I ran 10 crystals that contain oxygen through VASP at the HSE03 level. The table gives their net spin moments per atom. The structures were relaxed first, with PBE. These calculations used them as they were. I didn't calculate the mean atomic mass. It's taken from the formula of each crystal.

| crystal | structure | net moment per atom (μB) | mean atomic mass (u) |
|---|---|---|---|
| TiVO4 | Pmc2_1 | 0.167 | 27.1 |
| VO2 | P4_2/mnm | 0.333 | 27.6 |
| Ca2FeSbO6 | P2_1/m | 0.500 | 35.4 |
| Mn2NiSnO6 | R3 | 0.600 | 38.3 |
| Sr2ScRuO6 | R-3 | 0.300 | 41.7 |
| Pr2TiAlO6 | R-3 | 0.500 | 45.3 |
| GaFeSb2O6 | R3 | 0.500 | 46.5 |
| HfVO4 | P2_1 | 0.167 | 48.9 |
| Fe2RuBiO6 | R3 | 0.100 | 51.8 |
| BaRuO3 | cubic perovskite | 0.444 | 57.3 |

The largest net spin moment per atom in the table belongs to Mn2NiSnO6 (0.600 μB). The smallest belongs to Fe2RuBiO6 (0.100 μB). Net spin moment per atom and mean atomic mass don't seem related here. Neither one tells you much about the other. Group the crystals by whether they contain vanadium. The 3 that do have a mean net spin moment per atom of 0.222 μB. The others come to 0.421 μB.